### Band gap and effective electron mass of selected crystals that contain silicon

The band gap and effective electron mass of 6 crystals that contain silicon were calculated with PBEsol, using VASP 6.6.1, and are collected in the table. Before these calculations, the structures were relaxed with LDA. Unlike the other columns, the mean atomic mass comes directly from the formula. As is usual for PBEsol, the band gaps here are likely to be smaller than measured ones.

| crystal | band gap (eV) | mean atomic mass (u) | electron mass (mₑ) |
|---|---|---|---|
| ZrHfIn4Si2O14 (Cm) | 2.9 | 45.9 | 0.4 |
| SiSn3C4 (P-43m) | 1.7 | 54.0 | 0.5 |
| SiGeSe2S2 (P1) | 1.4 | 53.8 | 0.5 |
| SiGe3Se4S4 (P1) | 1.4 | 57.5 | 0.5 |
| Si3GeSe4S4 (P1) | 1.7 | 50.1 | 0.7 |
| Sc4ZrHfSi2O14 (Cm) | 4.7 | 33.2 | 2.2 |

For the 3 crystals that contain sulfur, the mean band gap is 1.5 eV. The remaining crystals give 3.1 eV. There is a general tendency for the mean atomic mass to decrease as the band gap increases. SiSn3C4 and SiGeSe2S2 go against this: SiSn3C4 has the larger band gap (1.7 eV against 1.4 eV), yet its mean atomic mass is higher (54.0 u against 53.8 u).